Using MACE-MPA-0 as implemented in MACE 0.3.16, we obtain the mean nearest-neighbour distance and density of 19 crystals that contain sodium, shown in the table. The mean atomic mass follows from the formula alone and is not a result of the calculations.

```
crystal,structure,mean nearest-neighbour distance (Å),density (g/cm³),mean atomic mass (u)
NaAu2,cubic Laves,2.9819,10.92,139
NaNbSe2,P6_3/mmc,2.7199,5.45,68
NaCrSe2,R-3m,2.6832,4.55,58
BaNaZrBiO6,F-43m,2.2806,6.13,56
NaCaHfNbO6,F-43m,2.1794,5.35,43
NaAlGe,P4/nmm,2.7758,3.25,41
Na2NbSbO6,P4/mmm,2.1516,4.68,36
Na2SnO3,C2/c,2.2050,4.66,35
KNaNb2O6,R3m,2.0558,4.25,34
NaLi3Nb4N8,R-3m,2.1791,4.91,33
Na4SnO3,Cc,2.1934,3.09,32
Na2GaCoO4,P-3m1,2.1094,4.70,30
NaNiO2,R-3m,2.1028,4.59,28
Na2SnPCO7,P2_1/m,1.6467,3.10,27
Na4SeSO8,F222,1.8129,2.80,24
NaAlO2,R-3m,2.0602,3.47,20
Na2SiO3,Cmc2_1,1.8622,2.53,20
NaLiSO4,P6_3,1.6928,2.21,18
Na3AsH6O7,R3,1.4590,2.55,15
```

A larger mean nearest-neighbour distance largely goes together with a higher mean atomic mass, though not for every pair of crystals. The tendency does not hold for Na4SnO3 and Na2NbSbO6. With a mean nearest-neighbour distance of 2.1934 Å, Na4SnO3 exceeds Na2NbSbO6 (2.1516 Å) in this respect, but its mean atomic mass of 32 u is lower than that of Na2NbSbO6, which is 36 u. NaAu2 has the largest mean nearest-neighbour distance in the table (2.9819 Å), and Na3AsH6O7 has the smallest mean nearest-neighbour distance (1.4590 Å).